# Maximum atomic spin moment, mean nearest-neighbour distance and density of crystals of three elements

For 8 crystals of three elements I calculated the maximum atomic spin moment, mean nearest-neighbour distance and density with r2SCAN, using the unnamed code. The results are in the table below. I took the mean atomic mass straight from the formula, not from the calculations.

\begin{tabular}{lrrrrr}
\hline
crystal & structure & mean atomic mass (u) & max. spin moment of an atom (μB) & mean nearest-neighbour distance (Å) & density (g/cm³) \\
\hline
V2Mn2O7 & C2/m & 29 & 3.98 & 1.7887 & 3.94 \\
MgCuO3 & R-3 & 27 & 0.54 & 1.9336 & 4.64 \\
Sr2CrO4 & I4/mmm & 42 & 1.66 & 2.0869 & 5.37 \\
Fe2Co3Ge & P-3m1 & 60 & 3.17 & 2.4531 & 8.64 \\
Fe2Co3Ni3 & Fmmm & 58 & 3.02 & 2.4776 & 8.83 \\
Fe3Mo3Sn2 & P-6m2 & 87 & 2.76 & 2.6193 & 9.02 \\
Ho3YN4 & Pm-3m & 80 & 3.94 & 2.4325 & 9.23 \\
ErNbC2 & R-3m & 71 & 2.94 & 2.3005 & 9.23 \\
\hline
\end{tabular}

Mean nearest-neighbour distance ranges from 1.7887 Å for V2Mn2O7 up to 2.6193 Å for Fe3Mo3Sn2. I see a general tendency for a higher mean atomic mass to go with a larger mean nearest-neighbour distance. Ho3YN4 does not fit the trend. Compared with Fe2Co3Ni3, its mean atomic mass is higher (80 u against 58 u), while its mean nearest-neighbour distance is smaller (2.4325 Å against 2.4776 Å).